Calculated values of refractive index, formation energy and Debye temperature follow for 9 crystals of space group Cm that contain oxygen. Method: PBEsol. Program: unnamed code.

```
crystal      long-wavelength refractive index  formation energy (eV/atom)  elastic Debye temperature (K)
Sc2SiGeO7                                 1.9                      -2.921                            571
BaSr3CaO5                                 2.0                      -2.771                            414
NbAl2SbO8                                 2.0                      -2.463                            590
Sc2TiSnO7                                 2.1                      -2.902                            456
Mg2Zr3TiO10                               2.1                      -3.217                            537
NbGa2SbO8                                 2.1                      -1.965                            479
NbIn2SbO8                                 2.1                      -1.843                            352
Ba2CuAgO3                                 2.2                      -1.612                            214
ScInO3                                    2.2                      -2.545                            403
```

Sorting by Debye temperature roughly reverses the order by refractive index. A higher Debye temperature mostly means a lower refractive index. An exception: Mg2Zr3TiO10 has a higher Debye temperature than BaSr3CaO5 (537 K, 414 K), but a higher refractive index (2.1, 2.0).